# Calculated values of volume per atom and formation energy for crystals that contain germanium

Listed below are 8 crystals that contain germanium. For each, the volume per atom and formation energy were obtained by calculation with rev-vdW-DF2 in VASP 6.6.1.

```
crystal     structure  volume per atom (Å³)  formation energy (eV/atom)
Si4GePb2C5       P3m1                  14.5                      0.3473
GeSnN2          P-6m2                  15.9                      0.6437
GePb6C7           R3m                  17.8                      1.2076
Ge2SeS         P2_1/m                  22.2                     −0.3176
Ge4TeSe4S3       P3m1                  22.3                     −0.1589
GeTeSe           P3m1                  24.6                     −0.0263
Si3Ge3Sn2        P3m1                  25.1                      0.1191
HfGeTe4        Cmc2_1                  29.3                     −0.4569
```

A higher formation energy goes, as a rule, with a smaller volume per atom. Of Si3Ge3Sn2 and Ge2SeS, it is Si3Ge3Sn2 that has the higher formation energy (0.1191 eV/atom, against −0.3176 eV/atom for Ge2SeS). Its volume per atom, however, is larger: 25.1 Å³ against 22.2 Å³. With respect to the formation energy, the extremes are GePb6C7 at 1.2076 eV/atom and HfGeTe4 at −0.4569 eV/atom. Averaged over the 3 crystals that contain tellurium, the formation energy is −0.2140 eV/atom, compared with 0.4000 eV/atom for the others.